## The volume per atom and density of crystals that contain tantalum

This table collects the calculated volume per atom and density of 16 crystals that contain tantalum. All values come from WC calculations carried out in Quantum ESPRESSO.

| crystal | structure | volume per atom (Å³) | density (g/cm³) |
|---|---|---|---|
| Na2TaNbO6 | Fm-3m | 12.28 | 5.62 |
| K2TaNbO6 | Fm-3m | 12.66 | 5.88 |
| Ti3TaC4 | Pm-3m | 10.24 | 7.55 |
| TaNbP2 | Imm2 | 15.60 | 8.93 |
| BaTaO3 | cubic perovskite | 13.50 | 9.01 |
| TaSi2 | P6_422 | 14.45 | 9.08 |
| TaSi2 | P6_222 | 14.45 | 9.08 |
| TaVC2 | P-6 | 10.52 | 10.10 |
| TaNbC2 | P-6 | 12.02 | 10.29 |
| TaAl | CsCl type | 16.46 | 10.49 |
| TaNbCN | P-6m2 | 11.03 | 11.29 |
| TaRuC2 | P-6 | 11.09 | 11.45 |
| TaAlRu2 | Heusler | 14.47 | 11.77 |
| TaNbN | P4/nmm | 12.92 | 12.33 |
| TaWSiC | P3m1 | 13.07 | 12.86 |
| TaRh3 | Cu3Au type | 14.34 | 14.17 |

Judged from this table, density and volume per atom are not related in any obvious manner. To obtain the density, the mean atomic mass (in u) is divided by the volume per atom (in Å³), and the result is multiplied by 1.6605 to convert it to g/cm³.

The highest density in the table belongs to TaRh3, at 14.17 g/cm³, and the lowest to Na2TaNbO6, at 5.62 g/cm³. With densities of 10.29 g/cm³ and 10.49 g/cm³, TaNbC2 and TaAl are hardly distinguishable by density, yet the volume per atom is 12.02 Å³ for the one and 16.46 Å³ for the other. The 3 crystals that contain oxygen have a mean density of 6.84 g/cm³, against 10.72 g/cm³ for the rest.